### Volume per atom and density across crystals of two elements

The numbers below are calculated, not measured: volume per atom and density for 10 crystals of two elements, obtained with non-SCC DFTB in DFTB+ 25.1. Only the mean atomic mass is not a result of the calculations, since it is just the formula weight divided by the number of atoms.

```
crystal         volume per atom (Å³)  density (g/cm³)  mean atomic mass (u)
SiC2 (P3m1)                     9.15              3.2                 17.37
SiO2 (P6_422)                  13.02              2.6                 20.03
SiO2 (Fddd)                    13.07              2.5                 20.03
SiO2 (I-42d)                   14.08              2.4                 20.03
SiO2 (I4/mmm)                  16.68              2.0                 20.03
Si3N4 (P31c)                   10.39              3.2                 20.04
SiC (Pmma)                     11.20              3.0                 20.05
SiC (P4_2/mnm)                 11.24              3.0                 20.05
SiC (Amm2)                     11.33              2.9                 20.05
SiC (R-3m)                     11.02              3.0                 20.05
```

In this set, SiO2 (I4/mmm) has the largest volume per atom, 16.68 Å³, and SiC2 the smallest, 9.15 Å³. On the whole, density and volume per atom move in opposite directions here. Where the density is higher, the volume per atom is usually smaller. For reference, the density follows directly from two numbers: the mean atomic mass and the volume per atom. Divide the first (in u) by the second (in Å³) and multiply by 1.6605, and you have g/cm³. Splitting the table helps here: 4 crystals contain oxygen, with a mean volume per atom of 14.21 Å³, while the others average 10.72 Å³.